The table lists the net spin moment per atom and work function of 6 films with (100) faces, calculated with vdW-DF-cx in SIESTA. These calculations were performed on structures that had already been relaxed at the PBEsol level.

| crystal | crystal structure | film | net moment per atom (μB) | work function (eV) |
|---|---|---|---|---|
| VPt3(100) | I4/mmm | 3.8 Å | 0.22 | 5.330 |
| FeNi(100) | P4/nmm | 4.9 Å | 1.66 | 4.136 |
| CoCu(100) | C2/m | 10.1 Å | 0.80 | 4.872 |
| NaNiO2(100) | C2/m | 7.5 Å | 0.24 | 5.607 |
| Fe2TeSe(100) | Pmmn | 5.8 Å | 0.85 | 4.458 |
| TiVO4(100) | P-42_1m | 6.8 Å | 0.16 | 5.223 |

Among the listed crystals, the net spin moment per atom of FeNi(100) is largest and that of TiVO4(100) is smallest, with 1.66 μB and 0.16 μB respectively. In general, a larger work function goes with a smaller net spin moment per atom in this table, although the relation does not hold for every pair. One deviation is found for NaNiO2(100) and TiVO4(100). The work function is 5.607 eV for NaNiO2(100) and 5.223 eV for TiVO4(100), while the net spin moment per atom is 0.24 μB and 0.16 μB, so the net spin moment per atom of NaNiO2(100) is larger despite its larger work function.